Calculated minimum optical phonon frequency, formation energy and volume per atom for crystals of space group P6_3/mcm

We calculate the minimum optical phonon frequency, formation energy and volume per atom of 10 crystals of space group P6_3/mcm with MACE-MPA-0, running MACE, and collect the results in this table.

```
crystal    min. optical phonon at Γ (cm⁻¹)  formation energy (eV/atom)  volume per atom (Å³)
Hf3Cr2Al3                              -66                     -0.2154                 16.91
W5N6                                   -58                     -0.2681                 10.32
Hf3Ta2Al3                               26                     -0.3212                 18.67
Zr5Bi3Sb                                51                     -0.4391                 23.36
Ba6GaN5                                 26                     -0.4490                 25.43
Li2CS3                                  53                     -0.5482                 15.97
Zr5Bi3As                                61                     -0.5859                 22.38
Nb5P6                                   41                     -0.6453                 16.37
Zr5Bi3P                                 65                     -0.6568                 22.07
Li2CO3                                 100                     -1.9932                  8.48
```

Crystals with a higher minimum optical phonon frequency mostly have a lower formation energy. Li2CS3 breaks the pattern relative to Nb5P6. Its minimum optical phonon frequency is higher (53 cm⁻¹ against 41 cm⁻¹), while its formation energy is higher (-0.5482 eV/atom against -0.6453 eV/atom). The series Zr5Bi3P 65 cm⁻¹, Zr5Bi3As 61 cm⁻¹, Zr5Bi3Sb 51 cm⁻¹ replaces one element by the next one down its group, and the minimum optical phonon frequency drops at every step. In the table of phonon frequencies, the minus sign denotes an imaginary frequency. A structure with an imaginary frequency is not stable as it stands.